For 12 crystals of space group Cmmm, transverse speed of sound, shear modulus and density were calculated with MACE-MPA-0 using MACE 0.3.16 and are tabulated below.

```json
[
  {"crystal": "Hf3TiC4", "transverse speed of sound (km/s)": 4.26, "shear modulus (GPa)": 197, "density (g/cm³)": 10.9},
  {"crystal": "ZrSi3O8", "transverse speed of sound (km/s)": 5.85, "shear modulus (GPa)": 156, "density (g/cm³)": 4.5},
  {"crystal": "HfSiGe2O8", "transverse speed of sound (km/s)": 4.49, "shear modulus (GPa)": 135, "density (g/cm³)": 6.7},
  {"crystal": "Zr2HfVN4", "transverse speed of sound (km/s)": 3.72, "shear modulus (GPa)": 118, "density (g/cm³)": 8.5},
  {"crystal": "CoNi2Ru", "transverse speed of sound (km/s)": 3.41, "shear modulus (GPa)": 113, "density (g/cm³)": 9.7},
  {"crystal": "La3TiAl2O9", "transverse speed of sound (km/s)": 4.09, "shear modulus (GPa)": 106, "density (g/cm³)": 6.4},
  {"crystal": "MgAs2O6", "transverse speed of sound (km/s)": 4.36, "shear modulus (GPa)": 93, "density (g/cm³)": 4.9},
  {"crystal": "Ba3HfSn2O9", "transverse speed of sound (km/s)": 3.44, "shear modulus (GPa)": 87, "density (g/cm³)": 7.3},
  {"crystal": "ZnFe5", "transverse speed of sound (km/s)": 2.98, "shear modulus (GPa)": 70, "density (g/cm³)": 7.9},
  {"crystal": "Fe2CoCu", "transverse speed of sound (km/s)": 2.73, "shear modulus (GPa)": 62, "density (g/cm³)": 8.3},
  {"crystal": "Ba4TiRuO8", "transverse speed of sound (km/s)": 2.77, "shear modulus (GPa)": 47, "density (g/cm³)": 6.2},
  {"crystal": "Mg6ZnCdS8", "transverse speed of sound (km/s)": 3.55, "shear modulus (GPa)": 42, "density (g/cm³)": 3.3}
]
```

Crystals with a higher shear modulus mostly have a higher transverse speed of sound. Compared with MgAs2O6, Zr2HfVN4 has the higher shear modulus (118 GPa against 93 GPa), yet its transverse speed of sound of 3.72 km/s is lower than the 4.36 km/s of MgAs2O6. Mean shear modulus: 134 GPa for the 4 crystals that contain hafnium, 86 GPa for the rest.